Shear modulus and transverse speed of sound in a set of crystals of space group Cm

This table covers 19 crystals of space group Cm. For each crystal it gives the shear modulus and transverse speed of sound. The values come from calculations with PET-OMat-S+D3(BJ), run in UPET 0.3.1.

| crystal | shear modulus (GPa) | transverse speed of sound (km/s) |
|---|---|---|
| Sc5GaInN7 | 125 | 4.83 |
| Ti2TaVO8 | 60 | 3.48 |
| AlGaInP3 | 41 | 3.25 |
| TaNb2Bi3 | 40 | 1.81 |
| Y2VAlO7 | 40 | 3.19 |
| AlIn4AsP4 | 32 | 2.66 |
| Al5Ga3Sb8 | 29 | 2.47 |
| Al2In4SbAs5 | 26 | 2.25 |
| Zn4Te3S | 23 | 2.06 |
| In3SbAs2 | 22 | 1.99 |
| Sb4Te5Se | 18 | 1.67 |
| Bi3SbTe5Se | 18 | 1.55 |
| ZnHgSe2 | 18 | 1.63 |
| Bi3SbTe5S | 17 | 1.54 |
| InBi2SbTe4Se2 | 17 | 1.54 |
| MnZnTe2 | 12 | 1.50 |
| Mg5PbTe2Se4 | 10 | 1.54 |
| K2Na2H4Se3S | 6 | 1.52 |
| K2Na2H4SeS3 | 6 | 1.67 |

In most cases, the crystal with the higher shear modulus also has the higher transverse speed of sound. Bi3SbTe5S and K2Na2H4SeS3 go against this tendency. The shear modulus of Bi3SbTe5S is higher, at 17 GPa against 6 GPa. Yet its transverse speed of sound is lower, at 1.54 km/s against 1.67 km/s.

Likewise, TaNb2Bi3 has a higher shear modulus than Al2In4SbAs5, with 40 GPa against 26 GPa. Despite this, the transverse speed of sound of TaNb2Bi3 is lower than that of Al2In4SbAs5, with 1.81 km/s against 2.25 km/s. The mean shear modulus is 65 GPa for the 3 crystals that contain gallium. It is 23 GPa for all other crystals.